Computed band gaps of crystals of space group R3m

This table gives the band gaps of 13 crystals of space group R3m. The values come from PBE+D3 calculations run in SIESTA 5.4.2. Before these calculations, all structures were relaxed with PBE+D3(BJ). No calculation was needed for the mean atomic mass. The formula determines it.

| crystal | mean atomic mass (u) | band gap (eV) |
|---|---|---|
| CaMgPCl | 32.70 | 1.9 |
| CaMgPBr | 43.82 | 1.9 |
| CaMgPI | 55.56 | 1.9 |
| K4PbCS | 58.24 | 1.0 |
| K4PbTeC | 71.89 | 0.9 |
| GaInSeS | 73.89 | 0.8 |
| Ga4TeSe2S | 74.56 | 0.6 |
| Ga2TeSe | 86.50 | 0.4 |
| SbAsTe2S | 96.79 | 0.3 |
| Sb2Te2S | 106.16 | 0.4 |
| Bi2Sb2Te3Se3 | 128.12 | 0.2 |
| Bi2Te2Se | 150.43 | 0.4 |
| Bi3SbTe6 | 151.43 | 0.2 |

A higher mean atomic mass tends to go with a smaller band gap. The rule does not hold for every pair. Bi2Te2Se and SbAsTe2S go against this tendency. Bi2Te2Se has the higher mean atomic mass of the two (150.43 u against 96.79 u). Yet its band gap is larger (0.4 eV against 0.3 eV). Among the crystals, 3 contain calcium. Their mean band gap is 1.9 eV, against 0.5 eV for the rest.